## Distance to the site's neighbours, change in volume per atom and maximum gap near the Fermi level of point defects in crystals that contain silicon from calculation

In the following table you will find 12 point defects in crystals that contain silicon together with their distance to the site's neighbours, change in volume per atom and maximum gap near the Fermi level. All of these numbers were calculated with LDA in VASP.

| crystal | crystal structure | defect | mean distance to neighbours (Å) | change in volume (%) | max. gap near the Fermi level (eV) |
|---|---|---|---|---|---|
| HfSiO4 | I4_1/amd | Zr-doped, cell of 36 atoms | 2.1761 | 0.4 | 4.9 |
| NiSi3P4 | I-42m | Al-doped, cell of 32 atoms | 2.3324 | 0.9 | 0.2 |
| Si4SnC5 | R3m | B-doped, cell of 40 atoms | 1.9470 | 0.6 | 1.2 |
| Si | diamond | Sb-doped, cell of 32 atoms | 2.5598 | 1.4 | 0.4 |
| SnSiO4 | Cmmm | Sb-doped, cell of 24 atoms | 2.0679 | 1.8 | 1.4 |
| Si2CO6 | C2 | 16.7% N | 1.3942 | 2.2 | 4.8 |
| Si3N4 | P6_3/m | S-doped, cell of 28 atoms | 2.1414 | 4.6 | 3.1 |
| Li2Si2O5 | Ccc2 | N-doped, cell of 36 atoms | 1.6785 | 0.6 | 4.1 |
| ZnSiO3 | R-3 | 25% Sn | 2.0179 | 6.6 | 3.2 |
| SiC | P3m1 | N-doped, cell of 40 atoms | 1.9098 | -0.5 | 1.5 |
| TiSiN2O | P2_1 | 25% Sc | 2.0248 | 2.4 | 2.5 |
| SiGe | P3m1 | Sb-doped, cell of 24 atoms | 2.5928 | 2.0 | 0.3 |

As far as this table goes, the distance to the site's neighbours does not follow the change in volume per atom in any recognisable way. I find the largest change in volume per atom for ZnSiO3 with 25% Sn, 6.6 %, and the smallest for N-doped SiC, -0.5 %.